# Comparing band gaps among crystals that contain silicon

For 9 crystals that contain silicon, the band gaps were computed with PBE0@PBE. The program used was GPAW 26.7.0. The table summarises the results. These calculations start from crystal structures that had been relaxed with PBEsol. The mean atomic mass given in the table is not a result of the calculations. It follows directly from the chemical formula.

| crystal | structure | band gap (eV) | mean atomic mass (u) |
|---|---|---|---|
| Li4SiO4 | P-1 | 7.39 | 13 |
| Si3CO8 | C2 | 8.66 | 19 |
| Si3GeO8 | P3 | 7.40 | 24 |
| Si2GeC3 | I-4m2 | 2.92 | 27 |
| Si7Ge | Cm | 1.66 | 34 |
| SnSiO4 | P6_3mc | 5.69 | 35 |
| Zn2SiSnO6 | R3 | 4.99 | 37 |
| Hf2SiGeO8 | P-1 | 5.48 | 49 |
| SiGe3 | R3m | 1.50 | 61 |

There is a general tendency for the band gap to be smaller where the mean atomic mass is higher. The tendency does not hold for every pair. Compare Hf2SiGeO8 and Si7Ge: Hf2SiGeO8 has the higher mean atomic mass (49 u against 34 u), while its band gap is larger (5.48 eV against 1.66 eV).